Here are 8 films with (111) faces. Their surface energy and mean nearest-neighbour distance were calculated with EAM in LAMMPS 22 Jul 2025.

| crystal | crystal structure | film | surface energy (J/m²) | mean nearest-neighbour distance (Å) |
|---|---|---|---|---|
| Fe(111) | bcc | 7.2 Å | 2.00 | 2.449 |
| Ni(111) | fcc | 8.0 Å | 1.44 | 2.480 |
| Fe3Pt(111) | Cu3Au type | 8.5 Å | 2.09 | 2.489 |
| Cu(111) | fcc | 22.6 Å | 1.24 | 2.545 |
| Pt(111) | fcc | 11.5 Å | 1.44 | 2.701 |
| NiAu3(111) | Cu3Au type | 6.9 Å | 1.04 | 2.712 |
| AuPd3(111) | Cu3Au type | 11.3 Å | 1.36 | 2.740 |
| Al(111) | fcc | 4.7 Å | 0.89 | 2.864 |

The mean nearest-neighbour distance and the surface energy tend to move in opposite directions: larger mean nearest-neighbour distance, lower surface energy. Fe3Pt(111) breaks the pattern relative to Fe(111), with a larger mean nearest-neighbour distance (2.489 Å vs 2.449 Å) but a higher surface energy (2.09 J/m² vs 2.00 J/m²). With almost equal mean nearest-neighbour distance (2.480 Å and 2.489 Å), Ni(111) and Fe3Pt(111) still differ clearly in surface energy (1.44 J/m² and 2.09 J/m²). The surface energy ranges from 0.89 J/m² for Al(111) to 2.09 J/m² for Fe3Pt(111).